Here we list band gap, ionisation energy, electron affinity and surface energy for 12 films that contain oxygen. The calculations used vdW-DF-cx and were run in SIESTA 5.4.2.

<table>
<tr><th>crystal</th><th>crystal structure</th><th>film</th><th>band gap (eV)</th><th>ionisation energy (eV)</th><th>electron affinity (eV)</th><th>surface energy (J/m²)</th></tr>
<tr><td>GeO2(100)</td><td>P4_32_12</td><td>10.0 Å</td><td>2.851</td><td>8.4</td><td>5.5</td><td>0.6</td></tr>
<tr><td>Li2O(111)</td><td>antifluorite</td><td>13.4 Å</td><td>3.377</td><td>3.8</td><td>0.4</td><td>0.8</td></tr>
<tr><td>Ta2O5(010)</td><td>Cmmm</td><td>13.0 Å</td><td>0.852</td><td>5.5</td><td>4.6</td><td>0.9</td></tr>
<tr><td>TiO2(100)</td><td>C2/m</td><td>17.6 Å</td><td>2.748</td><td>7.5</td><td>4.7</td><td>1.0</td></tr>
<tr><td>TiSiO4(010)</td><td>Cmmm</td><td>6.3 Å</td><td>1.436</td><td>7.8</td><td>6.3</td><td>1.2</td></tr>
<tr><td>ZnO(001)</td><td>rock salt</td><td>10.7 Å</td><td>0.992</td><td>4.9</td><td>3.9</td><td>1.2</td></tr>
<tr><td>MgO(001)</td><td>rock salt</td><td>10.5 Å</td><td>3.836</td><td>5.1</td><td>1.2</td><td>1.3</td></tr>
<tr><td>HfO2(100)</td><td>P4_2/nmc</td><td>7.1 Å</td><td>3.723</td><td>5.8</td><td>2.1</td><td>1.5</td></tr>
<tr><td>SiGeO4(010)</td><td>Cmmm</td><td>9.3 Å</td><td>1.568</td><td>7.6</td><td>6.0</td><td>1.5</td></tr>
<tr><td>Al2CuAgO4(11-20)</td><td>P-6m2</td><td>7.3 Å</td><td>1.115</td><td>4.8</td><td>3.7</td><td>1.8</td></tr>
<tr><td>SnO2(001)</td><td>rutile</td><td>6.4 Å</td><td>0.531</td><td>6.9</td><td>6.3</td><td>1.9</td></tr>
<tr><td>ZrO2(010)</td><td>P2_1/c</td><td>7.9 Å</td><td>2.299</td><td>3.5</td><td>1.2</td><td>2.7</td></tr>
</table>

Crystals with a larger electron affinity mostly have a higher ionisation energy as well. There are exceptions. SnO2(001) is an exception. Its electron affinity is larger than that of GeO2(100) (6.3 eV against 5.5 eV). Yet its ionisation energy is lower: 6.9 eV against 8.4 eV. Likewise, ZnO(001) has a larger electron affinity than HfO2(100), 3.9 eV against 2.1 eV, but a lower ionisation energy, 4.9 eV against 5.8 eV.